## Reflectance at 589 nm, extinction coefficient at 193 nm, refractive index at 193 nm and onset of strong absorption calculated for crystals of four elements

Using VASP with r2SCAN (shifted to the evGW0@PBEsol gap), we computed the reflectance at 589 nm, extinction coefficient at 193 nm, refractive index at 193 nm and onset of strong absorption of 7 crystals of four elements. The results are listed in the table.

| crystal | structure | reflectance at 589 nm (%) | extinction coefficient at 193 nm | refractive index at 193 nm | onset of absorption above 10 per μm (eV) |
|---|---|---|---|---|---|
| CuBSeS | P-4 | 25.6 | 1.1 | 2.489 | 3.307 |
| CuBSeS | I2_12_12_1 | 25.4 | 1.1 | 2.384 | 3.343 |
| Ba2TaBiO6 | C2/m | 14.8 | 1.4 | 2.739 | 4.309 |
| Ca2ZrTiO6 | P4/mmm | 11.5 | 0.9 | 2.928 | 5.542 |
| ZrTiPb2O6 | P4/mmm | 19.4 | 1.7 | 2.287 | 4.090 |
| Ba2ZrTiO6 | P4/mmm | 13.2 | 0.9 | 2.040 | 4.978 |
| Sr2ZrTiO6 | P4/mmm | 11.8 | 1.2 | 2.483 | 5.328 |

I found that the reflectance at 589 nm put the crystals in precisely the opposite order to the onset of strong absorption, with no exceptions. CuBSeS (P-4) had the highest reflectance at 589 nm of all the crystals, 25.6 %, whereas the reflectance at 589 nm of Ca2ZrTiO6 was the lowest, 11.5 %. Going down the group in the series Ca2ZrTiO6 11.5 %, Sr2ZrTiO6 11.8 %, Ba2ZrTiO6 13.2 %, the reflectance at 589 nm rose each time. Splitting the table into the 4 crystals that contain zirconium and the rest gave a mean reflectance at 589 nm of 14.0 % for the first group and 21.9 % for the second.